### Computed distance to the site's neighbours and change in volume per atom for a set of point defects in crystals that contain indium

This table gives calculated distance to the site's neighbours and change in volume per atom for 15 point defects in crystals that contain indium. The method is PBEsol, and the program is VASP.

```json
[
  {"crystal": "ScAl2InO6", "crystal structure": "R3", "defect": "Ga-doped, cell of 40 atoms", "mean distance to neighbours (Å)": 1.99, "change in volume (%)": 1.148},
  {"crystal": "Al2InPN2", "crystal structure": "P3m1", "defect": "25% C", "mean distance to neighbours (Å)": 2.07, "change in volume (%)": 1.044},
  {"crystal": "Sc4InN5", "crystal structure": "I4/m", "defect": "Al-doped, cell of 40 atoms", "mean distance to neighbours (Å)": 2.17, "change in volume (%)": -1.709},
  {"crystal": "CuInS2", "crystal structure": "I-42d", "defect": "Co-doped, cell of 32 atoms", "mean distance to neighbours (Å)": 2.21, "change in volume (%)": -0.137},
  {"crystal": "Zn2Al3InO8", "crystal structure": "Cm", "defect": "F-doped, cell of 28 atoms", "mean distance to neighbours (Å)": 2.24, "change in volume (%)": 2.271},
  {"crystal": "YScInN3", "crystal structure": "I4mm", "defect": "16.7% O", "mean distance to neighbours (Å)": 2.36, "change in volume (%)": 1.073},
  {"crystal": "Al2InP3", "crystal structure": "P3m1", "defect": "Ge-doped, cell of 24 atoms", "mean distance to neighbours (Å)": 2.43, "change in volume (%)": 0.180},
  {"crystal": "In5As4P", "crystal structure": "Cm", "defect": "6.67% Zn", "mean distance to neighbours (Å)": 2.43, "change in volume (%)": -2.078},
  {"crystal": "In2SbAs", "crystal structure": "P-4m2", "defect": "25% Zn", "mean distance to neighbours (Å)": 2.53, "change in volume (%)": -6.536},
  {"crystal": "Al2In3As5", "crystal structure": "Imm2", "defect": "Mg-doped, cell of 30 atoms", "mean distance to neighbours (Å)": 2.57, "change in volume (%)": -0.493},
  {"crystal": "InAgSe2", "crystal structure": "P3m1", "defect": "Te-doped, cell of 36 atoms", "mean distance to neighbours (Å)": 2.68, "change in volume (%)": 1.141},
  {"crystal": "In2Ni", "crystal structure": "I4/mcm", "defect": "Co-doped, cell of 24 atoms", "mean distance to neighbours (Å)": 2.69, "change in volume (%)": -0.112},
  {"crystal": "AlInAsP", "crystal structure": "Pmm2", "defect": "25% Pb", "mean distance to neighbours (Å)": 2.70, "change in volume (%)": 2.408},
  {"crystal": "Al2In2Sb3P", "crystal structure": "P3m1", "defect": "12.5% Cd", "mean distance to neighbours (Å)": 2.73, "change in volume (%)": 0.579},
  {"crystal": "SrInAs", "crystal structure": "P3m1", "defect": "25% Na", "mean distance to neighbours (Å)": 3.03, "change in volume (%)": -2.728}
]
```

Of all entries, SrInAs with 25% Na shows the largest distance to the site's neighbours and Ga-doped ScAl2InO6 the smallest distance to the site's neighbours. In this table, the distance to the site's neighbours and the change in volume per atom show no clear relation. Nearly the same distance to the site's neighbours does not mean the same change in volume per atom, as In2SbAs with 25% Zn (2.53 Å, -6.536 %) and Mg-doped Al2In3As5 (2.57 Å, -0.493 %) show. Among the 3 crystals that contain scandium, the mean distance to the site's neighbours is 2.17 Å. The other crystals give a mean of 2.53 Å.